For this part of the work we calculated the density and volume per atom of 8 crystals with the zinc-blende structure, using PBEsol as implemented in VASP, and the results are collected in the table below.

| crystal | density (g/cm³) | volume per atom (Å³) |
|---|---|---|
| KBr | 2.01 | 49.06 |
| LaMg | 2.90 | 46.79 |
| GaP | 4.16 | 20.09 |
| CoC | 6.42 | 9.17 |
| CsN | 3.85 | 31.67 |
| NbAs | 5.87 | 23.74 |
| VH | 5.29 | 8.15 |
| TiB | 3.30 | 14.78 |

The largest volume per atom in the table belongs to KBr (49.06 Å³), and the smallest to VH (8.15 Å³). Looking across the table, the density and the volume per atom mostly move in opposite directions, so that a higher density usually comes with a smaller volume per atom. This tendency does not hold everywhere. NbAs has a higher density than TiB (5.87 g/cm³ against 3.30 g/cm³), yet its volume per atom of 23.74 Å³ is larger than the 14.78 Å³ of TiB. The higher density of NbAs compared with TiB comes despite its larger volume per atom. The explanation lies in the mean atomic mass, which is 83.9 u for NbAs and 29.3 u for TiB, and because density is mass over volume per atom, the heavier atoms outweigh the extra room they occupy.